Density, mean nearest-neighbour distance and band gap for a set of crystals that contain aluminium

For 17 crystals that contain aluminium, the density, mean nearest-neighbour distance and band gap were computed with WC, using GPAW 26.7.0. The results are given in the table.

| crystal | density (g/cm³) | mean nearest-neighbour distance (Å) | band gap (eV) |
|---|---|---|---|
| AlIn2As3 (P3m1) | 5.1 | 2.54 | 0.15 |
| Al3As2P (Cc) | 3.3 | 2.40 | 1.34 |
| Al2Pt (P4/mmm) | 7.9 | 2.57 | 0.00 |
| AlGaSbAs (R3m) | 4.7 | 2.52 | 0.00 |
| Al2Cu (P-3m1) | 4.5 | 2.55 | 0.00 |
| AlFe2Mo (Heusler) | 8.0 | 2.51 | 0.00 |
| CsAlO2 (Fd-3m) | 4.7 | 2.17 | 4.32 |
| Al4As3P (Amm2) | 3.4 | 2.42 | 1.18 |
| Al4SbP3 (Amm2) | 3.0 | 2.41 | 0.32 |
| Al2AsP (R3m) | 3.1 | 2.39 | 1.25 |
| BaZrAl2O6 (P4/mmm) | 6.0 | 2.00 | 1.69 |
| AlCo3C (Pm-3m) | 7.1 | 2.00 | 0.00 |
| AlFe3 (Fm-3m) | 7.0 | 2.46 | 0.00 |
| ScAlO3 (R3c) | 4.1 | 1.92 | 4.74 |
| ZnAlGaO4 (Imma) | 5.3 | 1.94 | 3.07 |
| AlInHgTe2S2 (C2) | 5.5 | 2.45 | 0.75 |
| HfAlIrRu (F-43m) | 13.6 | 2.70 | 0.00 |

Crystals with a larger mean nearest-neighbour distance mostly have a smaller band gap, though this is a tendency and not a strict rule. The trend does not hold for AlInHgTe2S2 and AlCo3C. The mean nearest-neighbour distance is 2.45 Å for AlInHgTe2S2 and 2.00 Å for AlCo3C, while the band gap is 0.75 eV and 0.00 eV respectively, so the band gap of AlInHgTe2S2 is larger. Of the crystals in the table, 4 contain oxygen. Their mean band gap is 3.46 eV, while the others average 0.38 eV.